Calculated surface energy and mean nearest-neighbour distance for films with (0001) faces

We take 10 films with (0001) faces and compare their surface energy and mean nearest-neighbour distance, calculated with PBEsol using GPAW.

| crystal | crystal structure | film | surface energy (J/m²) | mean nearest-neighbour distance (Å) |
|---|---|---|---|---|
| Na3Sb(0001) | P6_3/mmc | 9.5 Å | 0.3 | 3.0815 |
| ZnSnO3(0001) | R-3 | 18.7 Å | 0.5 | 2.0023 |
| ScSn3(0001) | P6_3/mmc | 5.6 Å | 0.5 | 3.1117 |
| Zn(0001) | hcp | 7.2 Å | 0.5 | 2.6071 |
| InC(0001) | P6_3/mmc | 7.5 Å | 0.6 | 2.2127 |
| SnO2(0001) | P3_221 | 6.3 Å | 0.9 | 1.9738 |
| In2O3(0001) | P3_121 | 7.4 Å | 1.3 | 2.0642 |
| TaGe2(0001) | P6_222 | 6.7 Å | 2.1 | 2.6530 |
| Ti3Al(0001) | P6_3/mmc | 4.6 Å | 2.1 | 2.6351 |
| TaSi2(0001) | P6_222 | 4.4 Å | 2.4 | 2.5583 |

TaSi2(0001) has the highest surface energy in the table, 2.4 J/m², while Na3Sb(0001) has the lowest, 0.3 J/m². There is no clear pattern between surface energy and mean nearest-neighbour distance across these crystals. For the 3 crystals that contain tin, the mean surface energy comes to 0.6 J/m². The others average 1.3 J/m².